# Films that contain nitrogen: band gap and electron affinity

This table contains band gap and electron affinity of 12 films that contain nitrogen. The values come from PBE calculations run in VASP. Relaxation of the structures had been done separately with PBEsol.

<table>
<tr><th>crystal</th><th>crystal structure</th><th>film</th><th>band gap (eV)</th><th>electron affinity (eV)</th></tr>
<tr><td>Al2GaInN4(100)</td><td>I-4</td><td>11.4 Å</td><td>0.36</td><td>4.35</td></tr>
<tr><td>BaHfN2(11-20)</td><td>R3m</td><td>9.1 Å</td><td>0.42</td><td>2.43</td></tr>
<tr><td>Al2PN(11-20)</td><td>R3m</td><td>8.6 Å</td><td>0.71</td><td>4.27</td></tr>
<tr><td>ZnSiN2(11-20)</td><td>R3m</td><td>4.6 Å</td><td>1.05</td><td>4.48</td></tr>
<tr><td>B2PN(11-20)</td><td>R3m</td><td>5.8 Å</td><td>1.14</td><td>4.20</td></tr>
<tr><td>Al5Ga3In2N10(11-20)</td><td>–</td><td>8 Å, In at the surface</td><td>1.37</td><td>3.81</td></tr>
<tr><td>GaN(110)</td><td>zinc blende</td><td>6.4 Å</td><td>1.65</td><td>4.14</td></tr>
<tr><td>ScGaN2(11-20)</td><td>R3m</td><td>9.9 Å</td><td>1.67</td><td>2.53</td></tr>
<tr><td>Sc2AlGa3N6(10-10)</td><td>P31m</td><td>14.8 Å</td><td>2.01</td><td>2.17</td></tr>
<tr><td>Sc2Al5Ga3N10(11-20)</td><td>–</td><td>8 Å, Sc at the surface</td><td>2.28</td><td>2.05</td></tr>
<tr><td>MgSiN2(110)</td><td>I-42d</td><td>8.1 Å</td><td>2.52</td><td>2.75</td></tr>
<tr><td>AlBN2(100)</td><td>Pmn2_1</td><td>7.1 Å</td><td>2.89</td><td>2.36</td></tr>
</table>

A larger band gap mostly goes with a smaller electron affinity in this table. Compared with BaHfN2(11-20), GaN(110) has a larger band gap (1.65 eV against 0.42 eV) but a larger electron affinity (4.14 eV against 2.43 eV), contrary to the tendency.